## A table of minimum direct gap and effective hole mass for crystals that contain lithium

We calculated the minimum direct gap and effective hole mass of 9 crystals that contain lithium with mBJ, using VASP, and collect the results here. The structures used here come from an earlier relaxation with PBEsol. The mean atomic mass is included for reference and follows from the formula, not from any calculation.

\begin{tabular}{lrrr}
\hline
crystal & minimum direct gap (eV) & mean atomic mass (u) & hole mass (mₑ) \\
\hline
SrLi2SiO4 (P3\_121) & 7.385 & 24 & 4.195 \\
LiAlO2 (P4\_12\_12) & 6.929 & 16 & 3.073 \\
Cs2LiIrC6N6 (Fm-3m) & 6.262 & 39 & 2.352 \\
Li6AsPO8 (P23) & 6.916 & 17 & 2.323 \\
Li8ZrO6 (R-3) & 6.298 & 16 & 1.944 \\
Li2ScBiS4 (C2/m) & 2.230 & 50 & 0.717 \\
Li2InBiS4 (C2/m) & 2.638 & 58 & 0.684 \\
LiBeP (P4/nmm) & 2.228 & 16 & 0.408 \\
LiBeSb (P4/nmm) & 1.091 & 46 & 0.257 \\
\hline
\end{tabular}

The minimum direct gap and the effective hole mass tend to move in the same direction here, so crystals with a larger minimum direct gap generally have a larger effective hole mass. One exception is Li6AsPO8, with a minimum direct gap of 6.916 eV and an effective hole mass of 2.323 mₑ, compared with Cs2LiIrC6N6, with a minimum direct gap of 6.262 eV and an effective hole mass of 2.352 mₑ. Its minimum direct gap is larger, but its effective hole mass is smaller. Crystals that contain oxygen, 4 in this table, average 2.884 mₑ in effective hole mass, while the others average 0.884 mₑ.

Whether all of these crystals can actually be made is not something these calculations tell us. Some exist only on paper.